The table lists 10 crystals that contain cobalt with their shear modulus, volume per atom and bulk modulus. All values were calculated with PET-OMat-S in UPET.

```
crystal       structure  shear modulus (GPa)  volume per atom (Å³)  bulk modulus (GPa)
Co7W3Mo3            R3m                  118                 12.74              235.85
VCoSi             P-62m                   99                 12.11              193.66
ZrHfCo4Si4         C2/m                   99                 13.46              179.84
LuCo3P2          P6/mmm                   87                 12.85              175.28
Al8Fe4Co3Ni       Pm-3m                  115                 11.69              172.12
Co6Pd              C2/m                   83                 11.58              170.70
MnFe2Co8Pt         Pmm2                   79                 11.50              140.78
FeCo6Pt          P4/mmm                   87                 11.61              140.13
Co3Pt        Cu3Au type                  100                 12.17              117.80
Cd3CoAgPt3         P4mm                   38                 17.06              112.21
```

In this table, the shear modulus and the volume per atom show no clear relation. The volume per atom averages 11.60 Å³ over the 3 crystals that contain iron. Over the other crystals it averages 13.14 Å³.